The table gives calculated maximum zone-centre phonon frequency without LO shift and effective electron mass for 9 crystals of three elements. The calculations were done in VASP at the PBEsol level.

| crystal | structure | max. phonon at Γ, no LO shift (cm⁻¹) | electron mass (mₑ) |
|---|---|---|---|
| Sr3NCl3 | Pm-3m | 240 | 0.4 |
| CaIn2P2 | P6_3/mmc | 294 | 0.2 |
| NaZnF3 | cubic perovskite | 477 | 0.5 |
| Mg4ZnO5 | Immm | 609 | 0.3 |
| CdAs2O6 | P-31m | 723 | 0.3 |
| Hf3SnO8 | Immm | 785 | 0.5 |
| ZnBe3O4 | Amm2 | 900 | 0.5 |
| ZrSi5N8 | R-3m | 926 | 0.5 |
| GeC3O8 | C2 | 1205 | 0.9 |

When we compare the maximum zone-centre phonon frequency without LO shift with the effective electron mass, we see that a higher maximum zone-centre phonon frequency without LO shift usually comes with a larger effective electron mass. CdAs2O6 and NaZnF3 depart from this pattern. The maximum zone-centre phonon frequency without LO shift is higher for CdAs2O6 (723 cm⁻¹) than for NaZnF3 (477 cm⁻¹), yet the effective electron mass of CdAs2O6, at 0.3 mₑ, is smaller than the 0.5 mₑ found for NaZnF3. GeC3O8 comes out with the highest maximum zone-centre phonon frequency without LO shift in the table, 1205 cm⁻¹, while Sr3NCl3 has the lowest, 240 cm⁻¹. The 5 crystals that contain oxygen have a mean maximum zone-centre phonon frequency without LO shift of 844 cm⁻¹, compared with 484 cm⁻¹ for the others.